We calculated the distance to the site's neighbours and gap between filled and empty levels of 10 tellurium-doped crystals that contain sulfur with PBEsol. The calculations were run in VASP 6.6.1, and the results are collected in the table below.

| crystal | crystal structure | defect | mean distance to neighbours (Å) | gap between filled and empty levels (eV) |
|---|---|---|---|---|
| BaS2 | C2/c | Te-doped, cell of 24 atoms | 2.463 | 1.2 |
| PdSeS | Pca2_1 | Te-doped, cell of 24 atoms | 2.521 | 0.0 |
| CrCuS2 | R3m | Te-doped, cell of 28 atoms | 2.523 | 0.1 |
| As2S3 | – | Te-doped, sheet, cell of 20 atoms | 2.630 | 2.0 |
| MgZnSeS | P3m1 | Te-doped, cell of 36 atoms | 2.639 | 1.8 |
| MgCdS2 | P3m1 | Te-doped, cell of 36 atoms | 2.731 | 1.8 |
| Ag3SBr | R3 | Te-doped, cell of 35 atoms | 2.742 | 0.5 |
| InS | – | Te-doped, sheet, cell of 36 atoms | 2.797 | 1.9 |
| CdS | zinc blende | Te-doped, cell of 32 atoms | 2.822 | 0.5 |
| Pb4SeS3 | Pm-3m | Te-doped, cell of 32 atoms | 3.063 | 0.1 |

Among these crystals the gap between filled and empty levels is largest for Te-doped As2S3 and smallest for Te-doped PdSeS, with values of 2.0 eV and 0.0 eV. In this table the gap between filled and empty levels and the distance to the site's neighbours show no clear relation to each other.